Notes on minimum direct gaps of crystals with the cubic perovskite structure

I ran mBJ calculations in VASP for 16 crystals with the cubic perovskite structure and collected their minimum direct gaps in the table below. Structure relaxation was done earlier, with r2SCAN. Unlike the other columns, the mean atomic mass follows directly from the formula.

```json
[
  {"crystal": "CsCdCl3", "minimum direct gap (eV)": 4.25, "mean atomic mass (u)": 70.33},
  {"crystal": "PbZrO3", "minimum direct gap (eV)": 3.48, "mean atomic mass (u)": 69.28},
  {"crystal": "ZnTlF3", "minimum direct gap (eV)": 5.40, "mean atomic mass (u)": 65.35},
  {"crystal": "CsZnCl3", "minimum direct gap (eV)": 3.87, "mean atomic mass (u)": 60.93},
  {"crystal": "HfGeO3", "minimum direct gap (eV)": 2.62, "mean atomic mass (u)": 59.82},
  {"crystal": "SiPbO3", "minimum direct gap (eV)": 4.33, "mean atomic mass (u)": 56.66},
  {"crystal": "BaZrO3", "minimum direct gap (eV)": 4.42, "mean atomic mass (u)": 55.31},
  {"crystal": "AgNbO3", "minimum direct gap (eV)": 1.67, "mean atomic mass (u)": 49.75},
  {"crystal": "LaAlO3", "minimum direct gap (eV)": 4.22, "mean atomic mass (u)": 42.78},
  {"crystal": "RbZnF3", "minimum direct gap (eV)": 8.84, "mean atomic mass (u)": 41.57},
  {"crystal": "SrTiO3", "minimum direct gap (eV)": 3.26, "mean atomic mass (u)": 36.70},
  {"crystal": "YScO3", "minimum direct gap (eV)": 3.39, "mean atomic mass (u)": 36.37},
  {"crystal": "NaNbO3", "minimum direct gap (eV)": 3.36, "mean atomic mass (u)": 32.78},
  {"crystal": "KZnF3", "minimum direct gap (eV)": 8.99, "mean atomic mass (u)": 32.29},
  {"crystal": "LiNbO3", "minimum direct gap (eV)": 3.39, "mean atomic mass (u)": 29.57},
  {"crystal": "CaTiO3", "minimum direct gap (eV)": 3.45, "mean atomic mass (u)": 27.19}
]
```

Of all entries, KZnF3 comes out with the largest minimum direct gap (8.99 eV). The smallest minimum direct gap is that of AgNbO3, at 1.67 eV. Set side by side, the mean atomic masses and minimum direct gaps of these crystals show no clear pattern. NaNbO3 and KZnF3 have nearly the same mean atomic mass (32.78 u and 32.29 u) but clearly different minimum direct gaps: 3.36 eV and 8.99 eV. Taking only the 3 crystals that contain fluorine, I get a mean minimum direct gap of 7.74 eV, against 3.52 eV for all other entries.